Calculated minimum direct gaps of crystals that contain tellurium

Using VASP at the AM05 level, we obtain the minimum direct gaps for 17 crystals that contain tellurium. The table below summarizes them. We take the crystal structures from relaxations carried out beforehand with r2SCAN. Unlike the other columns, the mean atomic mass requires no calculation, since the formula determines it.

| crystal | structure | mean atomic mass (u) | minimum direct gap (eV) |
|---|---|---|---|
| TlAgTe | Pnma | 146.6 | 0.6 |
| MgPb2TeO6 | Fm-3m | 66.2 | 2.7 |
| ZnCd5Te4Se2 | P3m1 | 108.0 | 0.3 |
| Zn4Te3S | Cm | 84.5 | 0.7 |
| TeO2 | P2_12_12_1 | 53.2 | 3.2 |
| Cd4Te3S | Cm | 108.1 | 0.4 |
| WTeO6 | Cmmm | 50.9 | 1.2 |
| ScAlCdTe2S2 | C2 | 72.0 | 1.8 |
| AlGaCdTe2S2 | C2 | 75.5 | 1.2 |
| TeSeO6 | R-3 | 37.8 | 1.3 |
| MgCd5Te4Se2 | P3m1 | 104.6 | 0.5 |
| LiBiTeO6 | Imma | 48.8 | 0.4 |
| LiTaTeO6 | Imma | 45.7 | 3.0 |
| LiPTeO6 | Imma | 29.1 | 2.1 |
| BeCd5Te4Se2 | P3m1 | 103.3 | 0.3 |
| Cd3Te2S | Cm | 104.1 | 0.3 |
| Ag2SiTe3 | Cmc2_1 | 104.4 | 0.5 |

If we separate the 7 crystals that contain oxygen from the rest, their mean minimum direct gap is 2.0 eV, against 0.7 eV for the remainder. On the whole, the mean atomic mass falls as the minimum direct gap rises, although the trend admits exceptions. One exception concerns TlAgTe and BeCd5Te4Se2: TlAgTe has the larger minimum direct gap, 0.6 eV compared with 0.3 eV, but its mean atomic mass, 146.6 u, is higher than the 103.3 u of BeCd5Te4Se2.